# Maximum shift of a host atom, density of states near the Fermi level, defect formation energy and outward shift of the neighbours of lanthanum vacancies

Calculations with PBE in the unnamed plane-wave code gave the maximum shift of a host atom, density of states near the Fermi level, defect formation energy and outward shift of the neighbours of 14 lanthanum vacancies. The table below shows the results.

```json
[
  {"crystal": "La2CuO4", "crystal structure": "Cmce", "defect": "La vacancy, cell of 27 atoms", "max. shift of a host atom (Å)": 0.610, "DOS within 0.4 eV of the Fermi level (states/eV per atom)": 0.3, "defect formation energy (eV)": 8.461, "mean outward shift of neighbours (Å)": 0.3},
  {"crystal": "La2Au5Pd5", "crystal structure": "P-3m1", "defect": "La vacancy, cell of 35 atoms", "max. shift of a host atom (Å)": 0.595, "DOS within 0.4 eV of the Fermi level (states/eV per atom)": 0.4, "defect formation energy (eV)": 4.280, "mean outward shift of neighbours (Å)": 0.0},
  {"crystal": "CaLaSn", "crystal structure": "P6_3/mmc", "defect": "La vacancy, cell of 35 atoms", "max. shift of a host atom (Å)": 0.530, "DOS within 0.4 eV of the Fermi level (states/eV per atom)": 0.7, "defect formation energy (eV)": 0.466, "mean outward shift of neighbours (Å)": -0.1},
  {"crystal": "LaRh3B2", "crystal structure": "P6/mmm", "defect": "La vacancy, cell of 35 atoms", "max. shift of a host atom (Å)": 0.483, "DOS within 0.4 eV of the Fermi level (states/eV per atom)": 0.4, "defect formation energy (eV)": 2.572, "mean outward shift of neighbours (Å)": 0.0},
  {"crystal": "La2C3", "crystal structure": "I-43d", "defect": "La vacancy, cell of 39 atoms", "max. shift of a host atom (Å)": 0.363, "DOS within 0.4 eV of the Fermi level (states/eV per atom)": 0.5, "defect formation energy (eV)": 1.923, "mean outward shift of neighbours (Å)": 0.2},
  {"crystal": "La5Sb3", "crystal structure": "P6_3/mcm", "defect": "La vacancy (8-fold site), cell of 31 atoms", "max. shift of a host atom (Å)": 0.199, "DOS within 0.4 eV of the Fermi level (states/eV per atom)": 1.1, "defect formation energy (eV)": -0.276, "mean outward shift of neighbours (Å)": 0.0},
  {"crystal": "La4Mg3Zn", "crystal structure": "Im-3m", "defect": "La vacancy, cell of 31 atoms", "max. shift of a host atom (Å)": 0.198, "DOS within 0.4 eV of the Fermi level (states/eV per atom)": 1.1, "defect formation energy (eV)": 1.810, "mean outward shift of neighbours (Å)": -0.1},
  {"crystal": "La6MgIn", "crystal structure": "Cm", "defect": "La vacancy (site 5 of 6), cell of 23 atoms", "max. shift of a host atom (Å)": 0.187, "DOS within 0.4 eV of the Fermi level (states/eV per atom)": 1.4, "defect formation energy (eV)": 1.369, "mean outward shift of neighbours (Å)": 0.0},
  {"crystal": "LaIrGe3", "crystal structure": "I4mm", "defect": "La vacancy, cell of 24 atoms", "max. shift of a host atom (Å)": 0.110, "DOS within 0.4 eV of the Fermi level (states/eV per atom)": 0.4, "defect formation energy (eV)": 4.018, "mean outward shift of neighbours (Å)": 0.0},
  {"crystal": "LaAs", "crystal structure": "rock salt", "defect": "La vacancy, cell of 31 atoms", "max. shift of a host atom (Å)": 0.104, "DOS within 0.4 eV of the Fermi level (states/eV per atom)": 0.4, "defect formation energy (eV)": 6.458, "mean outward shift of neighbours (Å)": 0.1},
  {"crystal": "La4InGe4Sn", "crystal structure": "P4/m", "defect": "La vacancy, cell of 29 atoms", "max. shift of a host atom (Å)": 0.103, "DOS within 0.4 eV of the Fermi level (states/eV per atom)": 0.5, "defect formation energy (eV)": 3.307, "mean outward shift of neighbours (Å)": 0.0},
  {"crystal": "LaY", "crystal structure": "R3m", "defect": "La vacancy (site 2 of 3), cell of 23 atoms", "max. shift of a host atom (Å)": 0.057, "DOS within 0.4 eV of the Fermi level (states/eV per atom)": 1.6, "defect formation energy (eV)": 1.894, "mean outward shift of neighbours (Å)": 0.0},
  {"crystal": "LaSb", "crystal structure": "rock salt", "defect": "La vacancy, cell of 31 atoms", "max. shift of a host atom (Å)": 0.036, "DOS within 0.4 eV of the Fermi level (states/eV per atom)": 0.4, "defect formation energy (eV)": 2.862, "mean outward shift of neighbours (Å)": 0.0},
  {"crystal": "LaB5C", "crystal structure": "P4mm", "defect": "La vacancy, cell of 55 atoms", "max. shift of a host atom (Å)": 0.022, "DOS within 0.4 eV of the Fermi level (states/eV per atom)": 0.2, "defect formation energy (eV)": 1.675, "mean outward shift of neighbours (Å)": 0.0}
]
```

The La vacancy in La2CuO4 has the largest maximum shift of a host atom in the table (0.610 Å). The smallest belongs to the La vacancy in LaB5C (0.022 Å). No clear link between the defect formation energy and the maximum shift of a host atom appears in these data.

The defect energies assume neutral defects. Atoms are exchanged with the pure elements.